All values in the table come from optB86b-vdW calculations in VASP, and they cover the ionisation energy and minimum direct gap of 7 sheets that contain selenium. Relaxation of the structures was done earlier, with rev-vdW-DF2.

```
crystal,form,ionisation energy (eV),minimum direct gap (eV)
PtSeS,single layer,6.05,1.67
Ge2SeS,single layer,4.78,1.44
WTeSe,2 layers,4.94,1.10
ZrSe2,4 layers,5.69,1.03
MoTeSe,2 layers,5.14,1.03
GeSe,4 layers,4.67,0.88
ZrSn2Se6,2 layers,6.00,0.62
```

Looking at ionisation energy, PtSeS comes out highest at 6.05 eV and GeSe lowest at 4.67 eV. For these crystals, the ionisation energy does not follow the minimum direct gap in any obvious way.